Point defects in crystals that contain oxygen: maximum atomic spin moment and substitution energy

We calculated the maximum atomic spin moment and substitution energy of 10 point defects in crystals that contain oxygen with PBEsol, using the unnamed code. The results are listed below.

| crystal | crystal structure | defect | max. spin moment of an atom (μB) | substitution energy (eV) |
|---|---|---|---|---|
| CaMoO4 | I4_1/a | Ta-doped, cell of 48 atoms | 0.12 | 0.00 |
| Sr4SnO6 | R-3c | Sb-doped, cell of 44 atoms | 0.16 | 1.87 |
| YGaO3 | Pnma | Cd-doped, cell of 40 atoms | 0.17 | 4.39 |
| Ba3In2SeO5 | P4/mmm | P-doped, cell of 44 atoms | 0.69 | 2.98 |
| GeO2 | rutile | V-doped, cell of 24 atoms | 0.82 | -1.88 |
| CoPtO2 | R-3m | Ni-doped, cell of 28 atoms | 0.86 | 0.84 |
| Li2NbOsO6 | R-3 | Te-doped, cell of 40 atoms | 0.96 | -0.02 |
| V3CrO8 | Cmmm | Sc-doped, cell of 24 atoms | 1.86 | -2.15 |
| MnO2 | rutile | Sn-doped, cell of 24 atoms | 2.23 | 1.01 |
| MgVO3 | Cmcm | Fe-doped, cell of 40 atoms | 3.54 | 3.73 |

Knowing the substitution energy of a crystal in this table tells little about its maximum atomic spin moment. The substitution energy is highest for Cd-doped YGaO3, at 4.39 eV, and lowest for Sc-doped V3CrO8, at -2.15 eV.